The table lists density of states near the Fermi level, maximum shift of a host atom and outward shift of the neighbours for 13 niobium vacancies in crystals that contain carbon, all calculated with PBEsol in VASP.

```
crystal    crystal structure                                              defect  DOS within 0.4 eV of the Fermi level (states/eV per atom)  max. shift of a host atom (Å)  mean outward shift of neighbours (Å)
Nb2InC              P6_3/mmc                        Nb vacancy, cell of 31 atoms                                                        0.4                           0.08                                 −0.01
ZrNbCN                  P3m1                        Nb vacancy, cell of 35 atoms                                                        0.3                           0.13                                  0.09
TaNbVC3                 P3m1                        Nb vacancy, cell of 23 atoms                                                        0.3                           0.12                                  0.01
TaNb2CN2                Immm                        Nb vacancy, cell of 29 atoms                                                        0.4                           0.12                                  0.01
TiTaNbC3                P3m1                        Nb vacancy, cell of 23 atoms                                                        0.3                           0.06                                  0.03
NbVC2                  P-6m2                        Nb vacancy, cell of 35 atoms                                                        0.7                           0.26                                  0.13
TiTa2NbC4               P2/m                        Nb vacancy, cell of 31 atoms                                                        0.3                           0.11                                  0.03
Ti3NbC2                 Imm2                        Nb vacancy, cell of 23 atoms                                                        0.6                           0.09                                  0.02
Hf2NbCN2                P3m1                        Nb vacancy, cell of 23 atoms                                                        0.2                           0.12                                  0.07
TaNb5C6                  P-6          Nb vacancy (site 4 of 4), cell of 35 atoms                                                        0.3                           1.04                                  0.42
Ta3Nb2C5                C2/m                        Nb vacancy, cell of 29 atoms                                                        0.3                           0.10                                  0.03
Nb2CN                   P3m1  Nb vacancy (next to 3 C and 1 N), cell of 35 atoms                                                        0.6                           0.42                                  0.15
NbMoC2                 P-3m1                        Nb vacancy, cell of 35 atoms                                                        0.6                           0.14                                  0.12
```

As a rule, though with exceptions, the maximum shift of a host atom is larger in crystals whose outward shift of the neighbours is larger. Compared with the Nb vacancy in TaNbVC3, the Nb vacancy in TiTaNbC3 has a larger outward shift of the neighbours, 0.03 Å against 0.01 Å, and nevertheless a smaller maximum shift of a host atom, 0.06 Å against 0.12 Å. At the top of the range sits the Nb vacancy in TaNb5C6, with a maximum shift of a host atom of 1.04 Å. The Nb vacancy in TiTaNbC3 is at the bottom with 0.06 Å.